Calculated minimum optical phonon frequency and lattice parameter a for a set of crystals of space group P4mm that contain oxygen

The table below collects the minimum optical phonon frequency and lattice parameter a of 6 crystals of space group P4mm that contain oxygen, all of which were calculated at the rev-vdW-DF2 level with VASP 6.6.1.

\begin{tabular}{lrr}
\hline
crystal & min. optical phonon at Γ (cm⁻¹) & a (Å) \\
\hline
MgSnO2 & 196 & 3.890 \\
CaSnO2 & 160 & 3.971 \\
SrSnO2 & 144 & 4.189 \\
BaSnO2 & 125 & 4.318 \\
PbTiO3 & 89 & 3.902 \\
GeSnO2 & 70 & 3.724 \\
\hline
\end{tabular}

Within this table, the lattice parameter a and the minimum optical phonon frequency show no clear relation to each other. Of the crystals in the table, MgSnO2 has the highest minimum optical phonon frequency, at 196 cm⁻¹, while GeSnO2 has the lowest, at 70 cm⁻¹.